Below are 9 carbon vacancies. Their maximum shift of a host atom and outward shift of the neighbours come from calculations with GFN1-xTB, run in tblite 0.8.0.

| crystal | crystal structure | defect | max. shift of a host atom (Å) | mean outward shift of neighbours (Å) |
|---|---|---|---|---|
| Ge3C | P3m1 | C vacancy, cell of 35 atoms | 1.79 | -0.3 |
| Si4Ge3C | P-43m | C vacancy, cell of 31 atoms | 1.85 | -0.3 |
| Si2GeSnC4 | Pm | C vacancy (next to 1 Ge, 1 Si and 2 Sn), cell of 31 atoms | 0.27 | -0.2 |
| Si4SnC5 | R3m | C vacancy (site 5 of 5), cell of 39 atoms | 0.49 | -0.2 |
| SiC | wurtzite | C vacancy, +1.5% biaxial strain in the (0001) plane, cell of 35 atoms | 0.20 | -0.1 |
| GeC | R3m | C vacancy (site 5 of 5), cell of 29 atoms | 0.19 | -0.1 |
| Ti3CN2 | I4/mmm | C vacancy, cell of 29 atoms | 0.04 | 0.0 |
| V2C | CdI2 type | C vacancy, cell of 26 atoms | 0.03 | 0.0 |
| TiVC2 | P4/mmm | C vacancy (next to 4 Ti and 2 V), cell of 31 atoms | 0.02 | 0.0 |

The outward shift of the neighbours and the maximum shift of a host atom tend to move in opposite directions. A crystal with a larger outward shift of the neighbours usually has a smaller maximum shift of a host atom.